Below are 16 crystals of the Cu3Au type with their lattice parameter a and formation energy, all calculated with r2SCAN+rVV10 using VASP.

| crystal | a (Å) | formation energy (eV/atom) |
|---|---|---|
| YPd3 | 4.085 | -0.8889 |
| ZrRh3 | 3.924 | -0.7454 |
| ZrAl3 | 4.077 | -0.5104 |
| InPd3 | 3.990 | -0.4749 |
| YPb3 | 4.839 | -0.4035 |
| Mn3Si | 3.624 | -0.1828 |
| YNi3 | 3.812 | -0.1709 |
| Ni3Sn | 3.681 | -0.1668 |
| InAu3 | 4.176 | -0.1217 |
| Ag3Pd | 4.032 | -0.0694 |
| Mn3Sn | 4.031 | -0.0222 |
| InCu3 | 3.798 | 0.0204 |
| Th3Sc | 4.954 | 0.0429 |
| NiAg3 | 3.943 | 0.2150 |
| AgMo3 | 3.970 | 0.4397 |
| Ag3Ru | 4.012 | 0.5953 |

The lattice parameter a ranges from 3.624 Å for Mn3Si to 4.954 Å for Th3Sc. Sorting by lattice parameter a does not sort the crystals by formation energy in any clear way. Compare ZrRh3 (lattice parameter a 3.924 Å, formation energy -0.7454 eV/atom) with AgMo3 (lattice parameter a 3.970 Å, formation energy 0.4397 eV/atom): close in lattice parameter a, clearly apart in formation energy.